## Crystals that contain titanium: calculated density and mean nearest-neighbour distance

The table below collects the calculated density and mean nearest-neighbour distance of 9 crystals that contain titanium, obtained with SevenNet-l3i5 in SevenNet 0.13.0. The mean atomic mass in the table is not a result of the calculations but follows from the formula.

```
crystal     structure  mean atomic mass (u)  density (g/cm³)  mean nearest-neighbour distance (Å)
Li2TiF6      P4_2/mnm                  19.5            2.891                               1.9291
TiO2             Pbcn                  26.6            4.199                               1.8776
TiSi        CsCl type                  38.0            4.246                               2.6821
ZrTi3Si8         Amm2                  38.3            4.246                               2.5165
Ti3TaO8          Immm                  37.7            5.641                               1.9884
ZrTi3CrN5        I4mm                  35.7            5.809                               2.0891
TiTaAl4Ni2       Pmm2                  56.8            6.599                               2.5453
ZrTi2PbO6         R32                  49.0            6.717                               2.0505
TiWN2          P4/mmm                  64.9           10.810                               2.1349
```

As a rule, the mean nearest-neighbour distance tends to be larger where the mean atomic mass is higher. For TiWN2, the mean atomic mass of 64.9 u exceeds the 38.0 u of TiSi, yet its mean nearest-neighbour distance is smaller, 2.1349 Å against 2.6821 Å, contrary to the trend. The mean nearest-neighbour distance ranges from 1.8776 Å for TiO2 to 2.6821 Å for TiSi. For ZrTi3Si8 and Ti3TaO8, the mean atomic mass is close (38.3 u and 37.7 u), whereas the mean nearest-neighbour distance is not (2.5165 Å and 1.9884 Å).